**Crystals with the zinc-blende structure: longitudinal speed of sound, elastic constant C12 and Poisson's ratio**

Here you find 11 crystals with the zinc-blende structure with their longitudinal speed of sound, elastic constant C12 and Poisson's ratio, all calculated with PBE+D3 using SIESTA.

```
crystal  longitudinal speed of sound (km/s)  C12 (GPa)  Poisson's ratio
AlAs                                   5.85      51.93           0.2594
CuBr                                   3.49      48.55           0.4184
GaAs                                   4.98      48.04           0.2391
InP                                    4.69      47.39           0.2842
AlSb                                   4.80      40.19           0.2606
InAs                                   3.94      39.50           0.2873
GaSb                                   4.12      36.31           0.2509
ZnTe                                   3.48      35.16           0.3194
InSb                                   3.48      31.34           0.2900
MgTe                                   3.67      30.83           0.3572
CdTe                                   2.86      29.12           0.3614
```

Of all entries, AlAs has the highest elastic constant C12, at 51.93 GPa, and CdTe the lowest, at 29.12 GPa. A higher longitudinal speed of sound tends to come with a higher elastic constant C12 here, although the pattern is not strict.

Among the exceptions I count AlSb and CuBr. Here the crystal with the higher longitudinal speed of sound, AlSb (4.80 km/s against 3.49 km/s), has the lower elastic constant C12 (40.19 GPa against 48.55 GPa). I split the table into the 3 crystals that contain tellurium and the remaining ones. Their mean elastic constants C12 are 31.70 GPa and 42.91 GPa.